We calculate the density and volume per atom of 9 crystals of space group P-6m2 with PBE, running the unnamed code, and collect the results in this table. Unlike the other columns, the mean atomic mass follows from the formula rather than from the calculations.

```
crystal    density (g/cm³)  volume per atom (Å³)  mean atomic mass (u)
Na4Hg                1.479                 65.68                  58.5
Sc2BP3               2.302                 23.28                  32.3
BeB                  2.329                  7.07                   9.9
MgBe2SeS2            3.183                 16.12                  30.9
Al3B2Sb              3.752                 16.55                  37.4
K2In2Ag3             4.100                 36.54                  90.2
Sr2TeO               4.926                 26.87                  79.7
Nb5N                 7.342                 18.04                  79.8
NaTa3O2              7.853                 21.07                  99.6
```

As a rule, though not without exceptions, the density is higher where the mean atomic mass is higher. Compare Na4Hg with MgBe2SeS2: Na4Hg has a higher mean atomic mass (58.5 u against 30.9 u), and still its density is lower (1.479 g/cm³ against 3.183 g/cm³). The atoms of Na4Hg occupy 65.68 Å³ each, compared with 16.12 Å³ for MgBe2SeS2. This larger volume per atom outweighs the heavier atoms and makes Na4Hg the less dense of the two. For the 3 crystals that contain boron, the density averages 2.794 g/cm³, compared with 4.814 g/cm³ for the rest. The table's highest density belongs to NaTa3O2 (7.853 g/cm³), its lowest to Na4Hg (1.479 g/cm³).